## Tabulated density of states near the Fermi level, change in volume per atom, substitution energy and distance to the site's neighbours of zirconium-doped crystals

The following table contains calculated values of the density of states near the Fermi level, change in volume per atom, substitution energy and distance to the site's neighbours for 8 zirconium-doped crystals. The calculations were performed in the unnamed plane-wave code with r2SCAN+D3(BJ).

| crystal | crystal structure | defect | DOS within 0.4 eV of the Fermi level (states/eV per atom) | change in volume (%) | substitution energy (eV) | mean distance to neighbours (Å) |
|---|---|---|---|---|---|---|
| Hf2TeSeS2 | P3m1 | Zr-doped, cell of 24 atoms | 0.170 | 0.085 | -0.1 | 2.6365 |
| HfNbSnS6 | P3m1 | Zr-doped, cell of 36 atoms | 0.243 | 0.068 | 0.1 | 2.5431 |
| HfTe2 | CdI2 type | Zr-doped, cell of 27 atoms | 0.203 | -0.010 | -0.2 | 2.9020 |
| TiNbB2 | Amm2 | Zr-doped, cell of 28 atoms | 0.375 | 1.946 | 0.7 | 2.4630 |
| TiNb2PtS8 | P3m1 | Zr-doped, cell of 48 atoms | 0.341 | 0.808 | -1.6 | 2.5368 |
| TiTe2 | CdI2 type | Zr-doped, cell of 27 atoms | 0.446 | 1.621 | -0.5 | 2.8581 |
| Ti | P6/mmm | Zr-doped, cell of 36 atoms | 1.013 | 1.180 | 0.3 | 2.9912 |
| Hf3Te2S4 | P3m1 | Zr-doped, cell of 36 atoms | 0.197 | 0.081 | 0.0 | 2.5865 |

The values of change in volume per atom do not follow those of substitution energy in any recognizable pattern here. The highest substitution energy in the table belongs to Zr-doped TiNbB2 (0.7 eV). The lowest belongs to Zr-doped TiNb2PtS8 (-1.6 eV).

The energies listed are for neutral defects, where atoms are exchanged with the pure elements.